## Values of density, band gap, formation energy and volume per atom for crystals of space group P4_2/mnm

This table contains calculated density, band gap, formation energy and volume per atom for 15 crystals of space group P4_2/mnm. Method: PBEsol. Code: VASP 6.6.1.

```json
[
  {"crystal": "WO2", "density (g/cm³)": 10.9, "band gap (eV)": 0.00, "formation energy (eV/atom)": -1.9703, "volume per atom (Å³)": 11.005},
  {"crystal": "HfNi4As2", "density (g/cm³)": 10.4, "band gap (eV)": 0.00, "formation energy (eV/atom)": -0.5596, "volume per atom (Å³)": 12.863},
  {"crystal": "WSe2", "density (g/cm³)": 9.0, "band gap (eV)": 0.00, "formation energy (eV/atom)": -0.0984, "volume per atom (Å³)": 20.932},
  {"crystal": "ZrNi4As2", "density (g/cm³)": 8.7, "band gap (eV)": 0.00, "formation energy (eV/atom)": -0.6186, "volume per atom (Å³)": 12.984},
  {"crystal": "In3Co", "density (g/cm³)": 8.3, "band gap (eV)": 0.00, "formation energy (eV/atom)": -0.0685, "volume per atom (Å³)": 20.064},
  {"crystal": "TiNi4As2", "density (g/cm³)": 8.2, "band gap (eV)": 0.00, "formation energy (eV/atom)": -0.4783, "volume per atom (Å³)": 12.508},
  {"crystal": "WS2", "density (g/cm³)": 7.6, "band gap (eV)": 0.00, "formation energy (eV/atom)": -0.4684, "volume per atom (Å³)": 18.003},
  {"crystal": "Ga3Co", "density (g/cm³)": 7.4, "band gap (eV)": 0.00, "formation energy (eV/atom)": -0.3063, "volume per atom (Å³)": 15.104},
  {"crystal": "HfNb2O6", "density (g/cm³)": 7.1, "band gap (eV)": 0.00, "formation energy (eV/atom)": -2.9333, "volume per atom (Å³)": 11.921},
  {"crystal": "GeO2", "density (g/cm³)": 6.1, "band gap (eV)": 1.56, "formation energy (eV/atom)": -1.7892, "volume per atom (Å³)": 9.426},
  {"crystal": "ZnO", "density (g/cm³)": 5.4, "band gap (eV)": 0.69, "formation energy (eV/atom)": -1.4575, "volume per atom (Å³)": 12.408},
  {"crystal": "CrO2", "density (g/cm³)": 5.0, "band gap (eV)": 0.00, "formation energy (eV/atom)": -1.9999, "volume per atom (Å³)": 9.302},
  {"crystal": "AlSb", "density (g/cm³)": 4.0, "band gap (eV)": 0.72, "formation energy (eV/atom)": -0.0378, "volume per atom (Å³)": 30.893},
  {"crystal": "Li2AgF6", "density (g/cm³)": 3.9, "band gap (eV)": 0.00, "formation energy (eV/atom)": -1.8215, "volume per atom (Å³)": 11.186},
  {"crystal": "MgF2", "density (g/cm³)": 3.2, "band gap (eV)": 6.92, "formation energy (eV/atom)": -3.5698, "volume per atom (Å³)": 10.894}
]
```

Of the crystals listed, AlSb has the highest formation energy (-0.0378 eV/atom) and MgF2 the lowest (-3.5698 eV/atom). A higher formation energy mostly goes with a larger volume per atom in these crystals. Counter to this, GeO2 combines a higher formation energy than HfNb2O6 (-1.7892 eV/atom against -2.9333 eV/atom) with a smaller volume per atom (9.426 Å³ against 11.921 Å³). Another exception concerns TiNi4As2 and ZrNi4As2. Although TiNi4As2 has a higher formation energy than ZrNi4As2 (-0.4783 eV/atom against -0.6186 eV/atom), its volume per atom is smaller: 12.508 Å³ against 12.984 Å³. Averaged over the 5 crystals that contain oxygen, the formation energy is -2.0300 eV/atom. The average over the others is -0.8027 eV/atom.